### Effective hole mass, effective electron mass and minimum direct gap of crystals that contain sulfur

We ran PBEsol+U calculations in VASP 6.6.1 for 8 crystals that contain sulfur. The table shows the resulting effective hole mass, effective electron mass and minimum direct gap. Before these calculations, all structures had been relaxed with PBEsol.

\begin{tabular}{lrrr}
\hline
crystal & hole mass (mₑ) & electron mass (mₑ) & minimum direct gap (eV) \\
\hline
K2LiVS4 (Fddd) & 1.95 & 1.8 & 1.785 \\
MgZn2CdS4 (P3m1) & 0.56 & 0.2 & 1.764 \\
Zn7Se2S5 (I-4m2) & 0.42 & 0.2 & 2.150 \\
MgCd3SeS3 (R3m) & 0.37 & 0.1 & 1.349 \\
Mg3Zn2CdSe3S3 (P31m) & 0.37 & 0.2 & 1.923 \\
LiCuS (P4\_2/mmc) & 0.33 & 0.2 & 1.083 \\
ZnCd3SeS3 (R3m) & 0.30 & 0.1 & 1.114 \\
Zn4Te2SeS (Amm2) & 0.25 & 0.1 & 0.848 \\
\hline
\end{tabular}

Of all entries, Zn7Se2S5 has the largest minimum direct gap, 2.150 eV. Zn4Te2SeS has the smallest one, 0.848 eV. The effective hole mass tends to follow the minimum direct gap. Higher values of one mostly come with higher values of the other.

The tendency does not hold for Zn7Se2S5 compared with K2LiVS4. Zn7Se2S5 has the larger minimum direct gap, 2.150 eV against 1.785 eV. Its effective hole mass of 0.42 mₑ is still smaller than the 1.95 mₑ of K2LiVS4. K2LiVS4 has a minimum direct gap of 1.785 eV and MgZn2CdS4 one of 1.764 eV. Their effective hole mass values, 1.95 mₑ and 0.56 mₑ, lie well apart.